Point defects in crystals that contain tantalum: distance to the site's neighbours and change in volume per atom

Here we give the distance to the site's neighbours and change in volume per atom of 11 point defects in crystals that contain tantalum. The values come from r2SCAN calculations in GPAW 26.7.0.

```
crystal    crystal structure                      defect  mean distance to neighbours (Å)  change in volume (%)
TaCrAlC                P-3m1                      25% Ti                           2.0776                  -0.7
BaTaO3      cubic perovskite                      25% Nb                           2.0795                   0.2
TaPbS2              P6_3/mmc                       25% O                           2.2117                  -8.6
TaMoN2                  P3m1                       25% C                           2.2188                   1.8
TaNbVN3                 P3m1  Hf-doped, cell of 24 atoms                           2.2439                   0.8
TaNbIn2N4              P-6m2                       25% C                           2.2486                   2.4
TaCo2Rh               P4/mmm                      25% Ni                           2.5783                  -1.7
Ta2NbRu9                Cmmm                    11.1% Pt                           2.7661                   0.6
TaPt3                   Pmmn                    16.7% Zn                           2.7951                  -0.9
TaW                     Cmmm                      25% Mo                           2.7965                  -0.2
Ta5Ge3                I4/mcm                    16.7% As                           2.8009                  -0.2
```

The distance to the site's neighbours does not follow the change in volume per atom in any clear way here. The change in volume per atom is largest for TaNbIn2N4 with 25% C (2.4 %) and smallest for TaPbS2 with 25% O (-8.6 %).